### Table of band gaps for crystals that contain tin

Calculations with SCAN in VASP give the band gaps of the 11 crystals that contain tin listed below. The geometries are those obtained by relaxing each crystal with r2SCAN. The column of mean atomic masses is derived from the formulas rather than computed.

\begin{tabular}{lrrr}
\hline
crystal & structure & mean atomic mass (u) & band gap (eV) \\
\hline
Sn3Pb3Te5S & Pmmm & 137 & 0.000 \\
GeSnC & Imm2 & 68 & 0.000 \\
KSn2AsBr2 & P-6m2 & 85 & 0.000 \\
Cu2AgSn & Pm & 88 & 0.000 \\
Ag2AuSn & P3m1 & 133 & 0.000 \\
Si3Ge12Sn & Pm & 67 & 0.161 \\
Si3Ge4Sn & Pmm2 & 62 & 0.433 \\
SrAlSnH & P3m1 & 59 & 0.783 \\
CdSnO3 & Pnma & 56 & 1.425 \\
Nb2SnPb3O9 & Cm & 71 & 1.567 \\
SiSn6O8 & F-43m & 58 & 1.697 \\
\hline
\end{tabular}

Crystals with a higher mean atomic mass mostly have a smaller band gap. Nb2SnPb3O9 and Si3Ge4Sn go against the tendency. With 71 u against 62 u, the mean atomic mass of Nb2SnPb3O9 is higher, while its band gap, 1.567 eV, is larger than that of Si3Ge4Sn, 0.433 eV. The 3 crystals that contain oxygen have a mean band gap of 1.563 eV, the others one of 0.172 eV.